Below are lattice parameter a and degree of spin polarisation near the Fermi level of 9 crystals of the Cu3Au type, all computed with LDA in Quantum ESPRESSO.

```
crystal  a (Å)  degree of spin polarisation (%)
Ni3Pt    3.563                               59
MnZn3    3.655                               14
MnPt3    3.838                               36
VPd3     3.807                               91
FeCo3    3.440                               35
MnCo3    3.392                               35
FeNi3    3.447                               59
Co3Ni    3.424                               71
MnPd3    3.811                               13
```

Degree of spin polarisation near the Fermi level ranges from 13 % for MnPd3 to 91 % for VPd3. The lattice parameter a does not follow the degree of spin polarisation near the Fermi level in any clear way. The 4 crystals that contain manganese have a mean degree of spin polarisation near the Fermi level of 24 %. The others average 63 %.